## Table of mean nearest-neighbour distance, band gap and density for crystals that contain magnesium

The table lists the mean nearest-neighbour distance, band gap and density of 7 crystals that contain magnesium, calculated with B3LYP in VASP. No calculation is needed for the mean atomic mass, which the formula fixes.

| crystal | structure | mean nearest-neighbour distance (Å) | band gap (eV) | mean atomic mass (u) | density (g/cm³) |
|---|---|---|---|---|---|
| MgCd2Se2S | P3m1 | 2.7827 | 1.347 | 73.19 | 5.46 |
| MgPbP2 | I-42d | 2.5893 | 1.235 | 73.36 | 4.46 |
| SrMg2Sb2 | P-3m1 | 3.0000 | 2.111 | 75.95 | 4.03 |
| SrMg2As2 | P-3m1 | 2.8015 | 2.536 | 57.21 | 3.70 |
| Mg2SiPbP4 | I-4 | 2.3950 | 1.909 | 50.97 | 3.50 |
| SrMg2P2 | P-3m1 | 2.7214 | 2.688 | 39.64 | 2.78 |
| MgSiP2 | I-42d | 2.3441 | 2.759 | 28.58 | 2.23 |

The highest density is found for MgCd2Se2S and the lowest for MgSiP2, with 5.46 g/cm³ and 2.23 g/cm³. Crystals with a larger band gap tend to have a lower density, though not in every case. MgCd2Se2S has a larger band gap than MgPbP2 (1.347 eV against 1.235 eV). Its density, at 5.46 g/cm³, is nevertheless higher than the 4.46 g/cm³ of MgPbP2. In the series SrMg2P2 2.78 g/cm³, SrMg2As2 3.70 g/cm³, SrMg2Sb2 4.03 g/cm³, one element moves down its group and the density rises at each step.